Listed below are the isotopically pure lattice thermal conductivity at 300 K, density and mean nearest-neighbour distance of 10 crystals that contain gallium. All values were calculated at the PET-OMAD-S level, with UPET used throughout.

| crystal | structure | lattice thermal conductivity at 300 K, single isotopes (W/(m K)) | density (g/cm³) | mean nearest-neighbour distance (Å) |
|---|---|---|---|---|
| Ga3Ru | P4_2/mnm | 4.9 | 7.43 | 2.44 |
| Ga3Os | P4_2/mnm | 5.4 | 9.39 | 2.45 |
| Sc3GaInN5 | R3m | 7.1 | 5.84 | 2.21 |
| Sc2GaInN4 | R-3m | 7.1 | 6.20 | 2.21 |
| Zn2GaIn3O8 | R-3m | 12.6 | 6.58 | 2.04 |
| Ga3AlAs4 | P3m1 | 25.6 | 4.88 | 2.45 |
| AlGa4P5 | I-4m2 | 43.9 | 3.79 | 2.36 |
| Al2GaP3 | P3m1 | 44.0 | 2.95 | 2.36 |
| ScGaN2 | R3m | 60.4 | 4.63 | 1.99 |
| Al2GaN3 | P3m1 | 136.5 | 4.25 | 1.90 |

The highest isotopically pure lattice thermal conductivity at 300 K in the table is found for Al2GaN3 (136.5 W/(m K)), and the lowest for Ga3Ru (4.9 W/(m K)). A tendency is observed for the density to be lower where the isotopically pure lattice thermal conductivity at 300 K is higher. ScGaN2 goes against this: its isotopically pure lattice thermal conductivity at 300 K is higher than that of AlGa4P5 (60.4 W/(m K) against 43.9 W/(m K)), yet its density is higher (4.63 g/cm³ against 3.79 g/cm³). A further exception is observed for Al2GaN3 and Al2GaP3: the isotopically pure lattice thermal conductivity at 300 K of Al2GaN3 is higher (136.5 W/(m K) against 44.0 W/(m K)), but its density is higher than that of Al2GaP3 (4.25 g/cm³ against 2.95 g/cm³).